# Mean nearest-neighbour distance and Fermi velocity in crystals that contain arsenic

The table holds calculated mean nearest-neighbour distance and Fermi velocity. It covers 12 crystals that contain arsenic. The calculations used PBEsol in VASP 6.6.1.

| crystal | mean nearest-neighbour distance (Å) | mean Fermi velocity (×10⁵ m/s) |
|---|---|---|
| Li2CuAs (Heusler) | 2.567 | 5.807 |
| Fe2AsCl (R3m) | 2.277 | 1.296 |
| CuRhSbAs (P3m1) | 2.557 | 5.608 |
| InBAs2 (P3m1) | 2.229 | 4.256 |
| HfCoAs (half-Heusler) | 2.532 | 1.265 |
| Fe2AsI (R3m) | 2.437 | 2.100 |
| Cd2AsI (R-3m) | 2.864 | 6.376 |
| BaAuAs (P-6m2) | 2.882 | 2.644 |
| InBAsP (Pmm2) | 2.178 | 5.104 |
| TaWAs2 (Pmm2) | 2.568 | 4.419 |
| Cd2AsBr (P3m1) | 2.629 | 4.241 |
| MnAs (P6_3/mmc) | 2.430 | 3.337 |

Sorting by mean nearest-neighbour distance gives no clear order in the Fermi velocity. Cd2AsI has the highest Fermi velocity in the table, 6.376 ×10⁵ m/s. HfCoAs has the lowest Fermi velocity, 1.265 ×10⁵ m/s.